### The minimum direct gaps of crystals of space group Cmmm

This table gives calculated minimum direct gaps for 11 crystals of space group Cmmm. The method is G0W0@PBE, and the program is VASP. Before these calculations, all structures were relaxed with a different method, PBE. Mean atomic masses are given by the formula of each crystal and are not results of the calculations.

| crystal | minimum direct gap (eV) | mean atomic mass (u) |
|---|---|---|
| NaLiTa2O6 | 3.990 | 49 |
| Ta2O5 | 3.985 | 63 |
| ScTaO4 | 3.938 | 48 |
| SiCO4 | 3.470 | 17 |
| YAl3N4 | 2.622 | 28 |
| HfTeO4 | 2.506 | 62 |
| SnTeO4 | 2.390 | 52 |
| VInO4 | 1.629 | 38 |
| VGaO4 | 1.517 | 31 |
| VAlO4 | 1.377 | 24 |
| AlIn3N4 | 0.831 | 53 |

The minimum direct gap does not follow the mean atomic mass in any clear way within this set.